The table lists outward shift of the neighbours and defect formation energy for 7 indium vacancies. All values were calculated with PBEsol in the unnamed code.

\begin{tabular}{lrrrr}
\hline
crystal & crystal structure & defect & mean outward shift of neighbours (Å) & defect formation energy (eV) \\
\hline
InNi3Sn2 & P6/mmm & In vacancy, cell of 35 atoms & 0.0 & 2.506 \\
In2Ni9Sb & P4/mmm & In vacancy, cell of 47 atoms & -0.1 & 3.058 \\
GaIn3As4 & Cm & In vacancy (site 3 of 3), cell of 31 atoms & -0.4 & 3.157 \\
InAgSe2 & I-42d & In vacancy, cell of 31 atoms & -0.2 & 3.286 \\
In3As2P & Imm2 & In vacancy (next to 3 As and 1 P), cell of 29 atoms & -0.4 & 3.538 \\
YScInN3 & P3m1 & In vacancy (site 2 of 2), cell of 35 atoms & 0.1 & 5.268 \\
Sc3Al3GaIn4BN12 & P3 & In vacancy (site 3 of 4), cell of 23 atoms & 0.0 & 6.229 \\
\hline
\end{tabular}

Defect formation energy and outward shift of the neighbours show no clear relation in this table. The defect formation energy ranges from 2.506 eV for the In vacancy in InNi3Sn2 to 6.229 eV for the In vacancy in Sc3Al3GaIn4BN12. The energies are for neutral defects, with atoms exchanged with the pure elements.